# Computed volume per atom and formation energy for crystals that contain germanium

For 13 crystals that contain germanium, the volume per atom and formation energy were calculated with PET-MAD-S 1.6 using UPET, and the results are given in the following table.

```
crystal                volume per atom (Å³)  formation energy (eV/atom)
Si3GeSnC3 (P3m1)                     13.973                        0.27
TiSiGe (C2/c)                        14.827                       -0.44
HfTiSi2Ge2 (F222)                    15.943                       -0.42
Si7Ge4C3 (R3m)                       16.141                        0.29
Ge3SnF8 (C2)                         16.685                       -2.25
Ti4Ge2SnC3 (P3m1)                    16.820                        0.03
ZnCu2GeS4 (P1)                       18.567                       -0.59
Si6GeSn3C2 (P3)                      19.193                        0.23
ScAuGe (half-Heusler)                20.282                       -0.76
Si5Ge2Sn2C (Imm2)                    20.902                        0.31
Ag2GePbS4 (Ama2)                     25.013                       -0.30
Th2Ge (I4/mcm)                       27.017                       -0.65
Ge2Bi2Te5 (Cm)                       33.378                       -0.11
```

Within this table, the formation energy showed no consistent dependence on the volume per atom. No crystal in the table exceeded Ge2Bi2Te5 in volume per atom (33.378 Å³), and none fell below Si3GeSnC3 (13.973 Å³). For the 6 crystals in the table that contain silicon, the volume per atom averaged 16.830 Å³. The remaining crystals averaged 22.537 Å³.